The transverse speed of sound and density of 8 crystals of three elements are given below. Each value is a calculated result. The calculations used PBEsol in the unnamed code.

```
crystal           structure  transverse speed of sound (km/s)  density (g/cm³)
TiGeO3     cubic perovskite                              4.23              5.0
GaB3As4                P3m1                              3.81              5.4
SrCd2O3                Immm                              2.37              6.8
Al2Ni3Cu3             P-4m2                              3.22              7.7
TiIrO4                 Cmmm                              3.53              8.0
ThNi2Si2             I4/mmm                              3.04              8.7
Ta3AlC                Pm-3m                              1.16             12.6
CoNiPt4              P4/mmm                              2.44             18.2
```

The highest density belongs to CoNiPt4, with 18.2 g/cm³. The lowest belongs to TiGeO3, with 5.0 g/cm³. Crystals with a higher density mostly have a lower transverse speed of sound. This is a tendency, not a strict rule. An exception: TiIrO4 has a density of 8.0 g/cm³, above the 6.8 g/cm³ of SrCd2O3. Its transverse speed of sound, 3.53 km/s, is higher than the 2.37 km/s of SrCd2O3. The 3 crystals that contain nickel have a mean density of 11.5 g/cm³. The remaining crystals average 7.6 g/cm³.